**Band gap and mean nearest-neighbour distance in a set of crystals of space group I-4m2**

Here we look at 7 crystals of space group I-4m2. Their band gap and mean nearest-neighbour distance were calculated with rVV10 in VASP and are given in the table.

| crystal | band gap (eV) | mean nearest-neighbour distance (Å) |
|---|---|---|
| Ge2Sn | 0.00 | 2.6402 |
| Ge2C | 0.00 | 2.1492 |
| SiGe2 | 0.28 | 2.4647 |
| SiGeSn2O8 | 1.12 | 1.7821 |
| Ti2SiGeO8 | 2.55 | 1.7514 |
| Hf2SiGeO8 | 4.38 | 1.7776 |
| Zr2SiGeO8 | 4.42 | 1.7822 |

As a rule of thumb for this table, the band gap is smaller in crystals whose mean nearest-neighbour distance is larger. Not every pair fits. Zr2SiGeO8 has a mean nearest-neighbour distance of 1.7822 Å and Ti2SiGeO8 one of 1.7514 Å, so the mean nearest-neighbour distance of Zr2SiGeO8 is larger, but the band gap of Zr2SiGeO8 is larger: 4.42 eV, compared with 2.55 eV for Ti2SiGeO8.